Results for change in volume per atom and distance to the site's neighbours of phosphorus-doped crystals that contain germanium

For 8 phosphorus-doped crystals that contain germanium, the change in volume per atom and distance to the site's neighbours were calculated with PBE using GPAW 26.7.0, and the values are given below.

```
crystal  crystal structure                                                             defect  change in volume (%)  mean distance to neighbours (Å)
Si2GeC               I-42d                                          P-doped, cell of 32 atoms                  −1.3                            2.348
SiGe              wurtzite                                          P-doped, cell of 36 atoms                  −0.7                            2.362
Si3Ge                 Imm2                                          P-doped, cell of 32 atoms                  −0.9                            2.379
Si3Ge5                  Cm                                          P-doped, cell of 32 atoms                  −0.4                            2.419
Ge                P6_3/mmc  P-doped, −2% biaxial strain in the (0001) plane, cell of 36 atoms                  −0.4                            2.422
SiGe7                P-43m                                          P-doped, cell of 32 atoms                   0.5                            2.463
Si3Ge11                R3m                                          P-doped, cell of 42 atoms                   0.8                            2.469
Ge2Sn                P-3m1                                          P-doped, cell of 24 atoms                  −0.1                            2.529
```

A tendency is seen for the distance to the site's neighbours to rise with the change in volume per atom: a larger change in volume per atom mostly goes with a larger distance to the site's neighbours. Against the trend, a larger change in volume per atom is found for P-doped SiGe than for P-doped Si3Ge (−0.7 % and −0.9 %), whereas the distance to the site's neighbours of P-doped SiGe is smaller: 2.362 Å, compared with 2.379 Å.